Calculations with PBEsol in VASP give the density, effective electron mass and minimum direct gap of the 15 crystals of space group Cc shown in the table. The mean atomic mass follows directly from the composition and is not a result of the calculations.

```
crystal     density (g/cm³)  electron mass (mₑ)  mean atomic mass (u)  minimum direct gap (eV)
SiCO4                 2.755               0.566                    17                     6.81
Ca2MgS3               2.025               0.329                    33                     3.49
SnSiO4                3.507               0.542                    35                     3.21
LiAgCS3               3.448               1.937                    37                     1.53
Zn4SiS6               3.791               0.232                    44                     1.60
Zn4GeS6               4.025               0.267                    48                     1.26
GaBTeO2               5.361               0.232                    48                     1.13
BaGa2O4               5.131               0.358                    49                     3.01
Zn4SnS6               4.063               0.258                    52                     1.18
Al2Se3                3.935               0.188                    58                     1.84
SrLa2P2Cl2            4.621               1.383                    71                     1.06
Al3GaSb4              4.539               0.076                    80                     0.73
AlIn2As3              5.072               0.026                    80                     0.34
Ca2MgTe3              3.405               0.263                    81                     2.76
AlTlAsP               5.663               0.041                    84                     0.40
```

In most cases the density is lower where the minimum direct gap is larger. BaGa2O4 departs from this: its minimum direct gap is larger than that of Zn4GeS6 (3.01 eV against 1.26 eV), yet its density is higher (5.131 g/cm³ against 4.025 g/cm³). Along Zn4SiS6 1.60 eV, Zn4GeS6 1.26 eV, Zn4SnS6 1.18 eV, with one element descending its group, the minimum direct gap drops at every step.